Calculated gap between filled and empty levels and defect formation energy are tabulated for 11 point defects in crystals that contain oxygen. Calculations were done with PBEsol in GPAW 26.7.0.

```
crystal    crystal structure                                                                        defect  gap between filled and empty levels (eV)  defect formation energy (eV)
BaSn2PbO6               Amm2                                           Pb-on-Sn antisite, cell of 30 atoms                                       1.0                           2.8
MgZn2O3                I-4m2                                                  Zn vacancy, cell of 29 atoms                                       0.0                           5.9
MgZnCdO3                  Cm  Mg-on-Zn antisite, +1% biaxial strain in the (11-20) plane, cell of 24 atoms                                       1.1                          -2.8
CdO                     Imm2            O vacancy, −1% biaxial strain in the (110) plane, cell of 31 atoms                                       1.1                           2.4
MgV2O6                  C2/m                                              H interstitial, cell of 28 atoms                                       0.1                          -0.2
Mg3Zn2O5                C2/m                           O vacancy (next to 5 Mg and 1 Zn), cell of 29 atoms                                       2.2                           6.0
Y2O3                   P-3m1                                              O interstitial, cell of 31 atoms                                       3.9                           0.3
MgZnO2                  P3m1                                           Zn-on-Mg antisite, cell of 36 atoms                                       1.6                           2.4
ZnIn2O4               spinel                                              F interstitial, cell of 29 atoms                                       0.0                           0.5
HfZnO3                   R32                                              O interstitial, cell of 41 atoms                                       3.4                           0.9
AlAuO2              P6_3/mmc                                              H interstitial, cell of 33 atoms                                       0.0                           1.1
```

The defect formation energy and the gap between filled and empty levels appear unrelated here. The defect formation energy of the Zn vacancy in MgZn2O3 (5.9 eV) is close to that of the O vacancy in Mg3Zn2O5 (6.0 eV). Their gap between filled and empty levels, however, is 0.0 eV and 2.2 eV respectively. The O vacancy in Mg3Zn2O5 has the highest defect formation energy in the table, at 6.0 eV. The Mg-on-Zn antisite in MgZnCdO3 has the lowest, at -2.8 eV.